This table holds calculated band gaps for 10 crystals that contain aluminium. The method was r2SCAN+SOC, and the program was VASP 6.6.1. Geometry relaxation was done separately, using PBEsol. Mean atomic mass comes from the formula, not from the calculations.

```
crystal               mean atomic mass (u)  band gap (eV)
ScAlN2 (P3m1)                         25.0          3.714
AlAs (wurtzite)                       51.0          2.025
Al3Ag (P4/mmm)                        47.2          0.000
Al2Pt (antifluorite)                  83.0          0.000
Al2PN (P-4m2)                         24.7          0.000
Al2InN3 (P3m1)                        35.1          1.610
AlN (rock salt)                       20.5          5.391
Al2GaN3 (P3m1)                        27.6          3.508
LiAl2Ir (Heusler)                     63.3          0.000
ScAl2N3 (P3m1)                        23.5          3.405
```

A larger band gap usually goes with a lower mean atomic mass in this table. Compare AlAs and Al2PN. AlAs has the larger band gap, 2.025 eV against 0.000 eV. Its mean atomic mass, 51.0 u, is still higher than the 24.7 u of Al2PN. Group 1: the 6 crystals that contain nitrogen, mean band gap 2.938 eV. Group 2: all others, mean band gap 0.506 eV.